This table covers band gap, electronic permittivity and maximum zone-centre phonon frequency without LO shift for 9 crystals that contain oxygen. The numbers come from calculations. They were run in VASP with PBE.

| crystal | structure | band gap (eV) | electronic relative permittivity | max. phonon at Γ, no LO shift (cm⁻¹) |
|---|---|---|---|---|
| SiO2 | Fd-3m | 5.37 | 2.075 | 1177 |
| Li4H3ClO3 | P2_1/m | 4.69 | 2.308 | 3692 |
| Mg4ZrSiO8 | C2/m | 3.13 | 3.436 | 704 |
| CdAl2O4 | spinel | 2.67 | 3.747 | 748 |
| Li2TiMoO6 | R3 | 2.63 | 5.767 | 862 |
| BaSrO2 | P4/mmm | 2.26 | 4.054 | 281 |
| PbZrO3 | P4mm | 2.23 | 6.017 | 536 |
| SrCaTi2O6 | P4mm | 1.79 | 5.713 | 802 |
| Sr2InAgO4 | P4/mmm | 1.15 | 4.505 | 716 |

The top value of the band gap belongs to SiO2: 5.37 eV. The bottom value belongs to Sr2InAgO4: 1.15 eV. Compare the band gap with the electronic permittivity. Crystals with a larger band gap mostly have a lower electronic permittivity. This is a tendency, not a rule. An exception is Li2TiMoO6 compared with Sr2InAgO4. Its band gap is larger: 2.63 eV versus 1.15 eV. Its electronic permittivity is higher: 5.767 versus 4.505. Split the table into two groups. The 3 crystals that contain strontium have a mean band gap of 1.73 eV. The rest average 3.45 eV. BaSrO2 and PbZrO3 are close in band gap, with 2.26 eV and 2.23 eV. They differ clearly in electronic permittivity. The values are 4.054 and 6.017.